The table lists elastic constant C13, elastic constant C11, elastic constant C12 and longitudinal speed of sound for 12 crystals that contain zirconium. All values were calculated with MACE-MPA-0 in MACE.

```json
[
  {"crystal": "ZrHf2Nb3N6", "structure": "P3m1", "C13 (GPa)": 241.64, "C11 (GPa)": 408, "C12 (GPa)": 198.6, "longitudinal speed of sound (km/s)": 6.53},
  {"crystal": "Zr2HfNb2N5", "structure": "R3m", "C13 (GPa)": 227.85, "C11 (GPa)": 410, "C12 (GPa)": 194.9, "longitudinal speed of sound (km/s)": 6.91},
  {"crystal": "ZrHfCN", "structure": "P4/mmm", "C13 (GPa)": 126.34, "C11 (GPa)": 538, "C12 (GPa)": 192.8, "longitudinal speed of sound (km/s)": 7.28},
  {"crystal": "ZrNb2CN2", "structure": "P-3m1", "C13 (GPa)": 216.21, "C11 (GPa)": 402, "C12 (GPa)": 187.3, "longitudinal speed of sound (km/s)": 7.42},
  {"crystal": "Zr2HfNbN4", "structure": "R3m", "C13 (GPa)": 211.36, "C11 (GPa)": 414, "C12 (GPa)": 180.3, "longitudinal speed of sound (km/s)": 6.87},
  {"crystal": "ZrHf2Cr2N5", "structure": "R3m", "C13 (GPa)": 151.70, "C11 (GPa)": 390, "C12 (GPa)": 163.9, "longitudinal speed of sound (km/s)": 6.23},
  {"crystal": "ZrHfC2", "structure": "P4/mmm", "C13 (GPa)": 148.82, "C11 (GPa)": 537, "C12 (GPa)": 152.4, "longitudinal speed of sound (km/s)": 7.56},
  {"crystal": "Zr3CN2", "structure": "P-3m1", "C13 (GPa)": 159.23, "C11 (GPa)": 468, "C12 (GPa)": 150.4, "longitudinal speed of sound (km/s)": 8.26},
  {"crystal": "Sr2ZrRuO6", "structure": "P4/mmm", "C13 (GPa)": 90.89, "C11 (GPa)": 279, "C12 (GPa)": 92.0, "longitudinal speed of sound (km/s)": 6.76},
  {"crystal": "Zr2AuIrSn2", "structure": "R3m", "C13 (GPa)": 75.17, "C11 (GPa)": 182, "C12 (GPa)": 82.0, "longitudinal speed of sound (km/s)": 4.21},
  {"crystal": "CaZrSeO2", "structure": "P4/mmm", "C13 (GPa)": 35.26, "C11 (GPa)": 250, "C12 (GPa)": 69.9, "longitudinal speed of sound (km/s)": 6.21},
  {"crystal": "Zr3HfS8", "structure": "R-3m", "C13 (GPa)": 7.74, "C11 (GPa)": 271, "C12 (GPa)": 48.7, "longitudinal speed of sound (km/s)": 5.52}
]
```

At 8.26 km/s, the longitudinal speed of sound of Zr3CN2 is the highest in the table. The lowest is that of Zr2AuIrSn2, at 4.21 km/s. A tendency is seen: as the longitudinal speed of sound rises, the elastic constant C11 mostly rises with it. Compare ZrNb2CN2 (longitudinal speed of sound 7.42 km/s, elastic constant C11 402 GPa) with Zr2HfNbN4 (longitudinal speed of sound 6.87 km/s, elastic constant C11 414 GPa). ZrNb2CN2 has the higher longitudinal speed of sound, yet the lower elastic constant C11. A mean longitudinal speed of sound of 7.63 km/s is found for the 4 crystals that contain carbon, against 6.16 km/s for the rest.